Calculations with LDA in CP2K 2026.2 were carried out for 7 films that contain arsenic, and the resulting mean nearest-neighbour distance and minimum direct gap are collected below.

| crystal | crystal structure | film | mean nearest-neighbour distance (Å) | minimum direct gap (eV) |
|---|---|---|---|---|
| BAs(110) | zinc blende | 16.9 Å | 2.0292 | 1.502 |
| GaIn2As3(100) | Imm2 | 8.4 Å | 2.4893 | 0.936 |
| AlGaSbAs(11-20) | P3m1 | 8.3 Å | 2.4602 | 1.416 |
| AlInAs2(11-20) | P3m1 | 6.2 Å | 2.4712 | 1.260 |
| In3SbAsP(100) | Imm2 | 8.6 Å | 2.5961 | 0.606 |
| Ga3AsN2(110) | Cmc2_1 | 10.3 Å | 2.0017 | 1.390 |
| Ga2AsP(11-20) | P3m1 | 3.9 Å | 2.3001 | 1.790 |

Values of the minimum direct gap range from 0.606 eV for In3SbAsP(100) to 1.790 eV for Ga2AsP(11-20). On the whole, the minimum direct gap is smaller where the mean nearest-neighbour distance is larger, although the tendency is not strict. The tendency does not hold for Ga2AsP(11-20) compared with Ga3AsN2(110). With mean nearest-neighbour distance values of 2.3001 Å and 2.0017 Å, their minimum direct gaps are 1.790 eV and 1.390 eV, so the minimum direct gap of Ga2AsP(11-20) is larger. Averaged over the 3 crystals that contain indium, the minimum direct gap is 0.934 eV. For the remaining crystals the average is 1.524 eV.